The table below listed the maximum zone-centre phonon frequency without LO shift and mean nearest-neighbour distance of 8 crystals of space group P-42m that contain oxygen, all calculated with PBEsol in the unnamed code.

| crystal | max. phonon at Γ, no LO shift (cm⁻¹) | mean nearest-neighbour distance (Å) |
|---|---|---|
| InAgO | 546.99 | 2.1239 |
| InAuO | 575.60 | 2.0878 |
| Zr3HfO8 | 702.94 | 2.0671 |
| HfSn3O8 | 705.52 | 2.0275 |
| InCuO | 658.84 | 1.9945 |
| LiInO | 670.96 | 1.9931 |
| HfTi3O8 | 774.63 | 1.9016 |
| HfGe3O8 | 814.53 | 1.8370 |

When the crystals were compared by mean nearest-neighbour distance and by maximum zone-centre phonon frequency without LO shift, a larger mean nearest-neighbour distance was mostly matched by a lower maximum zone-centre phonon frequency without LO shift. Comparing Zr3HfO8 with InCuO gave a counterexample. The mean nearest-neighbour distance of Zr3HfO8, 2.0671 Å, was larger than that of InCuO, 1.9945 Å, whereas its maximum zone-centre phonon frequency without LO shift, 702.94 cm⁻¹, was higher than the 658.84 cm⁻¹ found for InCuO.